**Results for point defects in crystals that contain oxygen: maximum atomic spin moment and maximum gap near the Fermi level**

This table collects the maximum atomic spin moment and maximum gap near the Fermi level of 8 point defects in crystals that contain oxygen. The values come from rev-vdW-DF2 calculations carried out in VASP. Prior to the calculations, each structure was relaxed using r2SCAN.

```
crystal    crystal structure                             defect  max. spin moment of an atom (μB)  max. gap near the Fermi level (eV)
SiO2                   I-42d         Ga-doped, cell of 48 atoms                               0.1                               5.406
BaZrO3      cubic perovskite          P-doped, cell of 40 atoms                               0.3                               1.448
Ca2SnO4                 Pbam          C-doped, cell of 56 atoms                               0.8                               1.005
BiFeO3                   R3c         Be-doped, cell of 40 atoms                               3.6                               0.434
LuScSi2O7                 C2  Lu interstitial, cell of 34 atoms                               0.2                               3.611
TiZnO3                   R-3         In-doped, cell of 40 atoms                               0.3                               2.968
CaSeO4                I4_1/a       Se vacancy, cell of 23 atoms                               0.5                               1.309
CaSnO3                   R-3                             25% Ga                               0.1                               3.237
```

The maximum atomic spin moment and the maximum gap near the Fermi level broadly move in opposite directions across the table. The Lu interstitial in LuScSi2O7 and CaSnO3 with 25% Ga depart from this. The Lu interstitial in LuScSi2O7 has the larger maximum atomic spin moment (0.2 μB against 0.1 μB), yet its maximum gap near the Fermi level is larger (3.611 eV against 3.237 eV).